Below are outward shift of the neighbours and defect formation energy for 13 point defects in crystals that contain nitrogen. All values come from PET-OMat-S calculations run in UPET.

| crystal | crystal structure | defect | mean outward shift of neighbours (Å) | defect formation energy (eV) |
|---|---|---|---|---|
| Ga3AlN4 | P3m1 | Al vacancy, cell of 31 atoms | 0.2 | 8.6 |
| Hf4N3 | R3m | N vacancy (site 1 of 3), cell of 27 atoms | 0.0 | 0.4 |
| TaNbCN | Pmm2 | N vacancy, cell of 31 atoms | 0.0 | 4.1 |
| ScGaN2 | P3m1 | Ga vacancy, cell of 35 atoms | 0.3 | 6.6 |
| Ti2CrN3 | P-3m1 | N vacancy (next to 3 Cr and 3 Ti), cell of 23 atoms | 0.0 | 1.8 |
| ScAlInN3 | P3m1 | Al vacancy, cell of 23 atoms | 0.1 | 6.9 |
| WMo7N8 | Pmm2 | Mo vacancy (site 1 of 5), cell of 31 atoms | 0.0 | 0.6 |
| Sc2AlInN4 | P3m1 | Sc-on-Al antisite, cell of 32 atoms | 0.1 | −1.3 |
| ScIn2N3 | Cmc2_1 | Sc vacancy, cell of 23 atoms | 0.3 | 9.6 |
| ScAlN2 | P3m1 | Al vacancy, cell of 35 atoms | 0.4 | 8.4 |
| Al2GaN3 | P3m1 | Al vacancy (site 1 of 2), cell of 23 atoms | 0.2 | 8.9 |
| YScAl2N4 | P2/m | Sc-on-Al antisite (site 2 of 2), cell of 32 atoms | 0.1 | −1.0 |
| Sc4InN5 | R-3m | N vacancy (site 2 of 3), cell of 29 atoms | 0.1 | 3.6 |

- Most crystals with a larger outward shift of the neighbours also have a higher defect formation energy, with some exceptions.
- The Sc-on-Al antisite in Sc2AlInN4 and the N vacancy in TaNbCN go against this. The Sc-on-Al antisite in Sc2AlInN4 has the larger outward shift of the neighbours (0.1 Å against 0.0 Å), yet its defect formation energy, −1.3 eV, is lower than that of the N vacancy in TaNbCN, 4.1 eV.
- The highest defect formation energy belongs to the Sc vacancy in ScIn2N3 with 9.6 eV, the lowest defect formation energy to the Sc-on-Al antisite in Sc2AlInN4 with −1.3 eV.
- Splitting the table by whether the crystals contain gallium gives a mean defect formation energy of 8.0 eV for those 3 and 3.3 eV for the others.

Only neutral defects are considered, and the reference for exchanged atoms is the pure elements.